**Computed values of density of states near the Fermi level, basal-plane thermal expansion coefficient at 300 K and longitudinal speed of sound for crystals of the WC type**

The table below lists the density of states near the Fermi level, basal-plane thermal expansion coefficient at 300 K and longitudinal speed of sound of 9 crystals of the WC type, as I calculated them with PBEsol in VASP.

```
crystal  DOS within 0.2 eV of the Fermi level (states/eV per atom)  basal-plane thermal expansion coefficient at 300 K (×10⁻⁶/K)  longitudinal speed of sound (km/s)
TaC                                                           0.81                                                          6.15                                 6.0
WP                                                            0.38                                                          5.00                                 6.1
NbN                                                           0.12                                                          4.39                                 8.8
TaN                                                           0.04                                                          4.22                                 6.8
YTe                                                           1.32                                                         11.20                                 4.3
VSe                                                           0.86                                                          8.71                                 6.3
MoP                                                           0.39                                                          5.27                                 7.6
AlCu                                                          0.24                                                         21.24                                 5.8
CdPt                                                          0.55                                                         16.09                                 3.9
```

No crystal here has a longitudinal speed of sound above that of NbN (8.8 km/s) or below that of CdPt (3.9 km/s). Where the basal-plane thermal expansion coefficient at 300 K is larger, the longitudinal speed of sound tends to be lower. The tendency does not hold for NbN and TaN. The basal-plane thermal expansion coefficient at 300 K of NbN is larger (4.39 ×10⁻⁶/K against 4.22 ×10⁻⁶/K), but its longitudinal speed of sound (8.8 km/s) is higher than that of TaN (6.8 km/s).